Computed density of states near the Fermi level and work function for films that contain oxygen

Here are 7 films that contain oxygen, each with its density of states near the Fermi level and work function as calculated with PBEsol in CP2K. The crystal structures were relaxed beforehand with PBE.

\begin{tabular}{lrrrr}
\hline
crystal & crystal structure & film & DOS within 0.2 eV of the Fermi level (states/eV per atom) & work function (eV) \\
\hline
LiTiO2(100) & I4\_1/amd & 10.2 Å & 0.4 & 2.400 \\
MnFeO2(001) & I4\_1/amd & 4.5 Å & 0.5 & 3.631 \\
TiNbO4(100) & I-4m2 & 3.9 Å & 0.4 & 4.218 \\
CoPdO2(11-20) & R-3m & 4.3 Å & 0.9 & 4.682 \\
CuO(101) & P4\_2/mmc & 10.3 Å & 0.6 & 5.579 \\
IrO2(100) & rutile & 11.4 Å & 0.8 & 6.196 \\
PtIrO4(100) & P-42\_1m & 4.6 Å & 0.8 & 6.602 \\
\hline
\end{tabular}

The work function is largest for PtIrO4(100) (6.602 eV) and smallest for LiTiO2(100) (2.400 eV). As a rule, a higher density of states near the Fermi level comes with a larger work function here, with some exceptions. CoPdO2(11-20) and IrO2(100) run the other way. The density of states near the Fermi level of CoPdO2(11-20), at 0.9 states/eV per atom, is higher than the 0.8 states/eV per atom of IrO2(100), yet the work function of CoPdO2(11-20) is smaller, at 4.682 eV against 6.196 eV.